For 8 chlorine-doped crystals, the distance to the site's neighbours, change in volume per atom and maximum gap near the Fermi level given here were calculated with PBEsol, using VASP.

<table>
<tr><th>crystal</th><th>crystal structure</th><th>defect</th><th>mean distance to neighbours (Å)</th><th>change in volume (%)</th><th>max. gap near the Fermi level (eV)</th></tr>
<tr><td>BaZrO3</td><td>P6_3/mmc</td><td>Cl-doped, cell of 30 atoms</td><td>2.8272</td><td>2.877</td><td>3.2</td></tr>
<tr><td>Cd2HgS3</td><td>I-4m2</td><td>Cl-doped, cell of 30 atoms</td><td>2.7615</td><td>1.965</td><td>0.4</td></tr>
<tr><td>MgCd2S3</td><td>P3m1</td><td>Cl-doped, cell of 24 atoms</td><td>2.7123</td><td>2.742</td><td>1.3</td></tr>
<tr><td>AlInCdO4</td><td>R3m</td><td>Cl-doped, cell of 28 atoms</td><td>2.4152</td><td>3.950</td><td>0.8</td></tr>
<tr><td>Rb2PtI6</td><td>Fm-3m</td><td>Cl-doped, cell of 36 atoms</td><td>2.3730</td><td>−0.847</td><td>0.2</td></tr>
<tr><td>TiO2</td><td>P4_2/mnm</td><td>Cl-doped, cell of 24 atoms</td><td>2.3689</td><td>4.673</td><td>1.9</td></tr>
<tr><td>Al2O3</td><td>R-3</td><td>Cl-doped, cell of 40 atoms</td><td>2.3605</td><td>5.333</td><td>5.1</td></tr>
<tr><td>MgZnO2</td><td>R-3m</td><td>Cl-doped, −3% biaxial strain in the (0001) plane, cell of 28 atoms</td><td>2.3535</td><td>4.151</td><td>2.4</td></tr>
</table>

A tendency can be seen for the change in volume per atom to be larger in those crystals whose maximum gap near the Fermi level is larger. One departure from this pattern concerns Cl-doped BaZrO3 and Cl-doped TiO2. The maximum gap near the Fermi level of Cl-doped BaZrO3 is larger (3.2 eV against 1.9 eV), while its change in volume per atom is smaller (2.877 % against 4.673 %). The largest maximum gap near the Fermi level in the table belongs to Cl-doped Al2O3 (5.1 eV), the smallest to Cl-doped Rb2PtI6 (0.2 eV). Separating the 5 crystals that contain oxygen from the others gives mean maximum gap near the Fermi level values of 2.7 eV and 0.6 eV respectively.